Calculated density of states near the Fermi level, work function and mean nearest-neighbour distance of films with (110) faces

We calculated the density of states near the Fermi level, work function and mean nearest-neighbour distance of 14 films with (110) faces using PBE as implemented in Quantum ESPRESSO 7.5. The table below collects the values.

| crystal | crystal structure | film | DOS within 0.2 eV of the Fermi level (states/eV per atom) | work function (eV) | mean nearest-neighbour distance (Å) |
|---|---|---|---|---|---|
| AlPt(110) | P4/mmm | 13.7 Å | 0.33 | 4.823 | 2.635 |
| TiAl(110) | – | 10 Å, Al at the surface | 0.91 | 4.036 | 2.789 |
| Nb(110) | bcc | 14.0 Å | 1.43 | 4.536 | 2.806 |
| VAl(110) | P4/mmm | 11.3 Å | 0.70 | 4.264 | 2.623 |
| LiSc2Pt(110) | Heusler | 4.7 Å | 1.34 | 3.427 | 2.703 |
| TiAlRu2(110) | – | 9 Å, Al at the surface | 0.58 | 4.586 | 2.573 |
| NiCuAgSn(110) | F-43m | 4.4 Å | 0.63 | 4.201 | 2.620 |
| TiN(110) | – | 8 Å, Ti at the surface | 0.51 | 3.043 | 2.026 |
| Fe(110) | bcc | 4.0 Å | 1.19 | 4.826 | 2.424 |
| Al2NiCu(110) | P4/mmm | 4.1 Å | 0.37 | 4.682 | 2.488 |
| Mo5As4(110) | I4/m | 20.5 Å | 0.55 | 4.157 | 2.537 |
| NiPdSi(110) | half-Heusler | 3.9 Å | 0.47 | 4.930 | 2.350 |
| TiC(110) | rock salt | 10.7 Å | 0.35 | 4.043 | 2.120 |
| TlBi(110) | zinc blende | 7.4 Å | 0.20 | 4.166 | 3.017 |

At one end of the range was NiPdSi(110), with a work function of 4.930 eV. At the other was TiN(110), with 3.043 eV. The densities of states near the Fermi level did not follow the work functions in any evident way. For the 4 crystals that contain titanium, the average work function was 3.927 eV. The remaining crystals averaged 4.401 eV.